Calculated maximum atomic spin moment and maximum gap near the Fermi level for point defects in crystals that contain strontium

Listed below are the maximum atomic spin moment and maximum gap near the Fermi level of 12 point defects in crystals that contain strontium, as calculated with PBE in CP2K. The crystal structures had been relaxed with PBEsol before these calculations.

```json
[
  {"crystal": "Sr2MnO4", "crystal structure": "I4/mmm", "defect": "O interstitial, cell of 29 atoms", "max. spin moment of an atom (μB)": 2.61, "max. gap near the Fermi level (eV)": 0.50},
  {"crystal": "Sr2CaTeO6", "crystal structure": "P2_1/c", "defect": "4.17% N", "max. spin moment of an atom (μB)": 0.88, "max. gap near the Fermi level (eV)": 1.96},
  {"crystal": "BaSrZrTiO6", "crystal structure": "F-43m", "defect": "16.7% N", "max. spin moment of an atom (μB)": 0.85, "max. gap near the Fermi level (eV)": 1.08},
  {"crystal": "Ba2SrTi3O9", "crystal structure": "Amm2", "defect": "5.56% N", "max. spin moment of an atom (μB)": 0.82, "max. gap near the Fermi level (eV)": 0.78},
  {"crystal": "SrLi2Nb2O7", "crystal structure": "Cmcm", "defect": "N-doped, cell of 24 atoms", "max. spin moment of an atom (μB)": 0.71, "max. gap near the Fermi level (eV)": 0.60},
  {"crystal": "BaSrI2F2", "crystal structure": "P2_1/m", "defect": "S-doped, cell of 24 atoms", "max. spin moment of an atom (μB)": 0.67, "max. gap near the Fermi level (eV)": 2.51},
  {"crystal": "Sr2CN2Cl2", "crystal structure": "C2/m", "defect": "25% S", "max. spin moment of an atom (μB)": 0.39, "max. gap near the Fermi level (eV)": 1.95},
  {"crystal": "Sr2TiO4", "crystal structure": "I4/mmm", "defect": "Bi-doped, cell of 35 atoms", "max. spin moment of an atom (μB)": 0.37, "max. gap near the Fermi level (eV)": 1.47},
  {"crystal": "Sr3HfTi2O9", "crystal structure": "Cmmm", "defect": "Bi-doped, cell of 30 atoms", "max. spin moment of an atom (μB)": 0.36, "max. gap near the Fermi level (eV)": 1.11},
  {"crystal": "Sr2H2BrCl", "crystal structure": "P4mm", "defect": "H vacancy, cell of 23 atoms", "max. spin moment of an atom (μB)": 0.31, "max. gap near the Fermi level (eV)": 2.77},
  {"crystal": "Sr2Zr7O16", "crystal structure": "R-3", "defect": "H interstitial, cell of 26 atoms", "max. spin moment of an atom (μB)": 0.26, "max. gap near the Fermi level (eV)": 3.09},
  {"crystal": "Ba5SrO6", "crystal structure": "C2/m", "defect": "O vacancy (next to 4 Ba and 2 Sr), cell of 23 atoms", "max. spin moment of an atom (μB)": 0.00, "max. gap near the Fermi level (eV)": 1.98}
]
```

Of all crystals here, the O vacancy in Ba5SrO6 comes out with the smallest maximum atomic spin moment, 0.00 μB. At the other end is the O interstitial in Sr2MnO4, with 2.61 μB. On the whole, a larger maximum gap near the Fermi level tends to come with a smaller maximum atomic spin moment. An exception: Sr2CaTeO6 with 4.17% N has a maximum gap near the Fermi level of 1.96 eV and N-doped SrLi2Nb2O7 one of 0.60 eV, so the maximum gap near the Fermi level of Sr2CaTeO6 with 4.17% N is larger. Even so, the maximum atomic spin moment of Sr2CaTeO6 with 4.17% N (0.88 μB) is larger than that of N-doped SrLi2Nb2O7 (0.71 μB).